The table below gives the calculated elastic constant C11, shear modulus and density of states near the Fermi level of 7 crystals that contain nickel, obtained with AM05 in VASP.

```
crystal,C11 (GPa),shear modulus (GPa),DOS within 0.2 eV of the Fermi level (states/eV per atom)
Ni3Pt (Cu3Au type),321.66,105.01,1.652
NiPt3 (Cu3Au type),373.33,103.17,1.586
AlNi (CsCl type),226.55,82.08,0.411
FeNi3 (Cu3Au type),312.91,109.34,0.758
ThNi2 (cubic Laves),195.34,48.55,0.966
NiSi2 (fluorite),203.58,54.34,0.297
MnNi3 (Cu3Au type),287.81,107.71,1.183
```

On the whole, the elastic constant C11 is higher where the shear modulus is higher. Not every pair fits. FeNi3 has a shear modulus of 109.34 GPa and NiPt3 one of 103.17 GPa, yet the elastic constant C11 of FeNi3 (312.91 GPa) is lower than that of NiPt3 (373.33 GPa). Of the crystals listed, 4 belong to the Cu3Au type. Their mean shear modulus is 106.31 GPa, compared with 61.66 GPa for the rest.